**Density and band gap of crystals that contain sodium**

The density and band gap shown here were calculated for 7 crystals that contain sodium with VASP 6.6.1 at the r2SCAN level.

\begin{tabular}{lrr}
\hline
crystal & density (g/cm³) & band gap (eV) \\
\hline
NaZnCO3F (P-6m2) & 3.55 & 2.8 \\
NaBiTe2 (P3m1) & 4.91 & 1.2 \\
KNa3In4Te8 (P422) & 5.05 & 1.1 \\
Na5BrCl4 (R-3m) & 2.48 & 5.1 \\
Na2CuPbBr6 (Fm-3m) & 4.13 & 0.0 \\
Na2AlGaF8 (Amm2) & 3.30 & 6.7 \\
NaNbO3 (R-3) & 4.27 & 4.6 \\
\hline
\end{tabular}

Band gap and density mostly change in opposite directions, with larger band gaps going along with lower densities. The trend does not always hold. NaBiTe2 has a larger band gap than Na2CuPbBr6 (1.2 eV against 0.0 eV), yet its density is higher: 4.91 g/cm³ compared with 4.13 g/cm³. KNa3In4Te8 has the highest density in the table (5.05 g/cm³), and Na5BrCl4 has the lowest density (2.48 g/cm³).